We calculated the elastic constant C12, elastic constant C11 and density of 15 crystals that contain aluminium with PBEsol in the unnamed plane-wave code, and the table collects the results.

```
crystal            C12 (GPa)  C11 (GPa)  density (g/cm³)
AlCuIr2 (P3m1)        154.12     436.41            14.63
Al2PtRu (P4/mmm)      131.72     368.24            10.74
TiAlIr (I4mm)         100.51     315.33            10.07
Hf2Al3Rh (R-3m)        82.45     261.97             9.11
HfZn2Al (P4/mmm)       74.26     200.17             8.80
Al3Mo4 (P6/mmm)       130.02     344.45             7.52
AlAuTe2 (I-42d)        48.28      74.21             6.75
ThAl3 (P6_3/mmc)       77.16     127.28             6.25
GaAlN2 (P4/mmm)        28.23     545.55             5.84
TaVAl6 (P4/mmm)       100.41     250.27             5.44
Al2CdTe4 (P-42m)       34.74      50.47             5.07
AlInAs2 (P-4m2)        28.85     114.18             4.78
Al2InSbAs2 (P3m1)      37.38      96.87             4.60
CaAl2Te4 (P-42m)       33.86      35.76             4.00
GaAlP2 (P-4m2)         33.90     160.71             3.24
```

Crystals with a higher elastic constant C11 mostly have a higher density as well. GaAlN2 and Hf2Al3Rh go against this tendency: GaAlN2 has the higher elastic constant C11 (545.55 GPa against 261.97 GPa), yet its density, 5.84 g/cm³, is lower than that of Hf2Al3Rh, 9.11 g/cm³. Of all entries, GaAlN2 has the highest elastic constant C11 (545.55 GPa) and CaAl2Te4 has the lowest (35.76 GPa). Averaged over the 3 crystals that contain tellurium, the elastic constant C11 is 53.48 GPa. For the remaining crystals the mean is 268.45 GPa.